**Computed values for crystals that contain phosphorus: band gaps**

The table summarizes AM05 results from Elk 10.4.9 for the band gaps of 10 crystals that contain phosphorus. All calculations start from structures that had already been relaxed with r2SCAN. The mean atomic mass is included for reference. It follows from the formula and is not an outcome of the calculations.

| crystal | structure | band gap (eV) | mean atomic mass (u) |
|---|---|---|---|
| AlP | wurtzite | 1.893 | 29.0 |
| AlP | P4_2/mnm | 1.731 | 29.0 |
| AlP | zinc blende | 1.528 | 29.0 |
| Al2AsP | Pmn2_1 | 1.346 | 40.0 |
| GaInP2 | P3m1 | 0.638 | 61.6 |
| NiP | Cmcm | 0.000 | 44.8 |
| Ga4SbAs2P | R3m | 0.000 | 72.7 |
| TaWMo2P4 | Amm2 | 0.000 | 85.1 |
| TaRe2WP4 | Amm2 | 0.000 | 107.6 |
| WP2 | C2/m | 0.000 | 81.9 |

Broadly, crystals with a larger band gap tend to have a lower mean atomic mass. Still, there are departures from the trend, such as GaInP2 and NiP. Here GaInP2 has the larger band gap, at 0.638 eV against 0.000 eV, while its mean atomic mass is higher, at 61.6 u against 44.8 u.

Whether each of these crystals can be made is not something calculations like these reveal. Some of them exist only on paper.